## Table of change in volume per atom and distance to the site's neighbours for point defects in crystals that contain silicon

This table gives the change in volume per atom and distance to the site's neighbours for 13 point defects in crystals that contain silicon. The values come from calculations with PBEsol, done in GPAW.

```json
[
  {"crystal": "WSiC2", "crystal structure": "P3m1", "defect": "6.25% P", "change in volume (%)": 2.848, "mean distance to neighbours (Å)": 2.25},
  {"crystal": "HfTiSi2Ge2", "crystal structure": "F222", "defect": "16.7% Sc", "change in volume (%)": 1.027, "mean distance to neighbours (Å)": 2.82},
  {"crystal": "Co3NiSi8", "crystal structure": "Cmmm", "defect": "12.5% Ge", "change in volume (%)": 1.798, "mean distance to neighbours (Å)": 2.35},
  {"crystal": "Si7Ge", "crystal structure": "P-43m", "defect": "P-doped, cell of 32 atoms", "change in volume (%)": -0.778, "mean distance to neighbours (Å)": 2.35},
  {"crystal": "RuSi", "crystal structure": "P2_13", "defect": "6.25% Al", "change in volume (%)": 0.164, "mean distance to neighbours (Å)": 2.70},
  {"crystal": "SiGe5N8", "crystal structure": "Pm", "defect": "10% In", "change in volume (%)": 3.038, "mean distance to neighbours (Å)": 2.05},
  {"crystal": "Si4Ge3Sn2C3", "crystal structure": "P3m1", "defect": "Ga-doped, cell of 36 atoms", "change in volume (%)": -1.763, "mean distance to neighbours (Å)": 2.13},
  {"crystal": "SrSi2", "crystal structure": "P4_132", "defect": "Ga-doped, cell of 24 atoms", "change in volume (%)": 0.521, "mean distance to neighbours (Å)": 2.45},
  {"crystal": "Si6Ge5C", "crystal structure": "P3m1", "defect": "Al-doped, cell of 36 atoms", "change in volume (%)": 0.413, "mean distance to neighbours (Å)": 2.42},
  {"crystal": "Si3Sn", "crystal structure": "R3m", "defect": "B-doped, cell of 28 atoms", "change in volume (%)": -3.540, "mean distance to neighbours (Å)": 2.16},
  {"crystal": "Si5GeN8", "crystal structure": "Pm", "defect": "6.25% C", "change in volume (%)": 1.286, "mean distance to neighbours (Å)": 1.82},
  {"crystal": "Si5Sn", "crystal structure": "P3m1", "defect": "B-doped, cell of 24 atoms", "change in volume (%)": -4.088, "mean distance to neighbours (Å)": 2.10},
  {"crystal": "Si3Ge5", "crystal structure": "R3m", "defect": "Sb-doped, cell of 32 atoms", "change in volume (%)": 2.104, "mean distance to neighbours (Å)": 2.63}
]
```

- The distance to the site's neighbours is largest for HfTiSi2Ge2 with 16.7% Sc, with 2.82 Å. It is smallest for Si5GeN8 with 6.25% C, with 1.82 Å.
- In this table, the change in volume per atom and the distance to the site's neighbours show no clear relation.
- The mean distance to the site's neighbours is 2.13 Å for the 3 crystals that contain tin. It is 2.38 Å for the remaining crystals.